# Data for crystals that contain calcium: density, band gap and volume per atom

The table below lists the density, band gap and volume per atom of 19 crystals that contain calcium, as I calculated them with PBE+D3(BJ) in the unnamed code. The mean atomic mass is listed for reference and follows from the formula alone.

\begin{tabular}{lrrrr}
\hline
crystal & density (g/cm³) & mean atomic mass (u) & band gap (eV) & volume per atom (Å³) \\
\hline
CaCl2 (R-3m) & 2.25 & 37.0 & 5.2 & 27.3 \\
CaMgCl4 (P2/m) & 2.30 & 34.4 & 5.0 & 24.9 \\
CaMgCl4 (P-3m1) & 2.30 & 34.4 & 5.0 & 24.8 \\
CaS3N (R-3) & 2.64 & 30.1 & 0.0 & 18.9 \\
CaI2 (CdI2 type) & 4.14 & 98.0 & 3.4 & 39.3 \\
CaSe2 (I4/mmm) & 4.35 & 66.0 & 0.2 & 25.2 \\
CaSe3N (R-3) & 4.40 & 58.2 & 0.0 & 22.0 \\
Ca2CuBr2O2 (I4/mmm) & 4.40 & 47.9 & 0.0 & 18.1 \\
Ca3PbI8 (P-3m1) & 4.64 & 111.9 & 3.2 & 40.0 \\
CaPTe3 (R-3) & 4.77 & 90.8 & 1.4 & 31.6 \\
CaCdI4 (P2/m) & 4.89 & 110.0 & 2.3 & 37.3 \\
CaHgH3F (Amm2) & 5.02 & 43.8 & 0.0 & 14.5 \\
CaPbI4 (P2/m) & 5.13 & 125.8 & 2.9 & 40.7 \\
CaBiS2F (P4/nmm) & 5.21 & 66.4 & 0.8 & 21.2 \\
CaTe3N (R-3) & 5.23 & 87.4 & 0.0 & 27.7 \\
Sr2CaZn2Sb2O8 (I4/mmm) & 5.55 & 47.8 & 0.0 & 14.3 \\
CaCuSn2O4 (P4mm) & 5.70 & 50.6 & 0.0 & 14.7 \\
CaCdCu2Sn4O8 (I4mm) & 6.18 & 55.2 & 0.0 & 14.8 \\
CaMg2HgO4 (R3m) & 6.27 & 44.2 & 1.3 & 11.7 \\
\hline
\end{tabular}

As a rule, the volume per atom and the mean atomic mass rise together in this table, though not in every case. One deviation concerns CaMgCl4 (P2/m) and CaCuSn2O4: with 24.9 Å³ against 14.7 Å³, CaMgCl4 (P2/m) has the larger volume per atom, yet its mean atomic mass, 34.4 u, is lower than the 50.6 u of CaCuSn2O4. The crystals CaCl2 and CaTe3N have nearly the same volume per atom (27.3 Å³ and 27.7 Å³), but their mean atomic mass differs clearly: 37.0 u against 87.4 u.

Whether all of these crystals can actually be made is not settled by calculations like these, and some exist only on paper.